This entry covers 9 point defects in crystals that contain titanium. Their maximum atomic spin moment, substitution energy, distance to the site's neighbours and change in volume per atom come from r2SCAN+D3(BJ) calculations run in the unnamed code.

| crystal | crystal structure | defect | max. spin moment of an atom (μB) | substitution energy (eV) | mean distance to neighbours (Å) | change in volume (%) |
|---|---|---|---|---|---|---|
| CaTiO3 | Pnma | V-doped, cell of 40 atoms | 0.8 | 2.30 | 1.928 | -0.386 |
| HfTiO4 | I-4m2 | V-doped, cell of 30 atoms | 0.8 | 2.82 | 1.948 | -0.490 |
| SrTiO3 | I4/mcm | N-doped, cell of 40 atoms | 0.6 | 5.58 | 1.954 | 0.569 |
| TiAl2O5 | Cmcm | Zn-doped, cell of 48 atoms | 0.2 | 6.43 | 2.022 | 1.212 |
| Ba2ZrTiO6 | Fm-3m | N-doped, cell of 40 atoms | 0.6 | 5.67 | 2.073 | 0.555 |
| BaTiO3 | P4mm | Sc-doped, cell of 40 atoms | 0.1 | 1.39 | 2.103 | 1.380 |
| Ti4Bi2O11 | C2/m | P-doped, cell of 34 atoms | 0.2 | 7.23 | 2.201 | 4.941 |
| TiS2 | CdI2 type | V-doped, cell of 27 atoms | 1.0 | 1.72 | 2.380 | -0.935 |
| TiPBr | P3m1 | Ge-doped, cell of 27 atoms | 0.2 | 2.18 | 2.569 | -0.213 |

Looking at the change in volume per atom, V-doped TiS2 is at the low end of the table with -0.935 % and P-doped Ti4Bi2O11 at the high end with 4.941 %. A larger change in volume per atom tends to come with a smaller maximum atomic spin moment in this table. It does not hold for N-doped SrTiO3 and Ge-doped TiPBr. Here the crystal with the larger change in volume per atom, N-doped SrTiO3 (0.569 % against -0.213 %), is also the one whose maximum atomic spin moment is larger (0.6 μB against 0.2 μB). The defects carry no charge, and the energies assume atoms are exchanged with the pure elements.